### Crystals that contain calcium: mean nearest-neighbour distance and density

For 18 crystals that contain calcium, the table gives the mean nearest-neighbour distance and density as CHGNet 0.3.0 calculations in the chgnet package yield them. The formula alone determines the mean atomic mass, so this column is not a calculated result.

| crystal | structure | mean nearest-neighbour distance (Å) | density (g/cm³) | mean atomic mass (u) |
|---|---|---|---|---|
| CaHf2W2S6 | P4/mmm | 2.5215 | 7.54 | 87 |
| CaSn3 | Cu3Au type | 3.3917 | 5.96 | 99 |
| SrCaFeBiO6 | F-43m | 2.1808 | 5.94 | 49 |
| Ca3Hg2 | P4/mbm | 3.2430 | 5.61 | 104 |
| CaMn2Ge2 | I4/mmm | 2.5798 | 5.60 | 59 |
| Ca2Pd2Ge | Fdd2 | 2.7417 | 5.58 | 73 |
| CaSn4O8 | R-3m | 2.1846 | 4.93 | 49 |
| Ca2Zn3O5 | Immm | 2.0974 | 4.83 | 36 |
| Ca2PdO3 | Immm | 2.1106 | 4.78 | 39 |
| CaCd | CsCl type | 3.3460 | 4.39 | 76 |
| SrCa5Li3Pt3 | Cm | 2.7870 | 4.38 | 75 |
| BaCaF4 | R-3m | 2.4447 | 4.06 | 42 |
| CaVO3 | cubic perovskite | 2.0834 | 4.05 | 28 |
| CsCaBr3 | cubic perovskite | 3.1278 | 3.55 | 83 |
| Ca2Mn2N | P4/mmm | 2.4044 | 3.49 | 41 |
| Ca2PI | R-3m | 2.9966 | 3.27 | 60 |
| CaMg9Co2 | P6/mmm | 2.7220 | 2.38 | 31 |
| CaH2 | Pnma | 2.2889 | 1.97 | 14 |

On the whole, the mean nearest-neighbour distance grows with the mean atomic mass: where the mean atomic mass is higher, the mean nearest-neighbour distance is mostly larger too. Compare SrCaFeBiO6 with CaMg9Co2: the mean atomic mass of SrCaFeBiO6, 49 u, exceeds that of CaMg9Co2, 31 u, yet the mean nearest-neighbour distance of SrCaFeBiO6, 2.1808 Å, is smaller than the 2.7220 Å of CaMg9Co2.